Calculated values of transverse speed of sound and mean nearest-neighbour distance for 8 crystals that contain nitrogen follow. Method: SevenNet-0. Program: SevenNet.

\begin{tabular}{lrrr}
\hline
crystal & structure & transverse speed of sound (km/s) & mean nearest-neighbour distance (Å) \\
\hline
Hf3Nb3CrN7 & Cm & 2.73 & 2.1257 \\
ScInN2 & Pmn2\_1 & 3.01 & 2.1273 \\
Hf2Ti2TaN5 & R3m & 2.86 & 2.1842 \\
WN & NiAs type & 2.88 & 2.2012 \\
NbN & NiAs type & 4.18 & 2.2248 \\
ZrHf2NbN4 & P2/m & 2.88 & 2.2478 \\
Mg2Ni3N & R-3m & 3.13 & 2.2740 \\
Y6ScInN8 & C2/m & 3.75 & 2.3978 \\
\hline
\end{tabular}

The largest mean nearest-neighbour distance belongs to Y6ScInN8 (2.3978 Å), the smallest mean nearest-neighbour distance to Hf3Nb3CrN7 (2.1257 Å). Where the mean nearest-neighbour distance is larger, the transverse speed of sound is mostly higher as well. The tendency fails for Mg2Ni3N compared with NbN: mean nearest-neighbour distance 2.2740 Å against 2.2248 Å, yet transverse speed of sound 3.13 km/s against 4.18 km/s, so its transverse speed of sound is lower despite its larger mean nearest-neighbour distance.

Such calculations leave open whether all of these crystals can be made, and some have never existed beyond paper.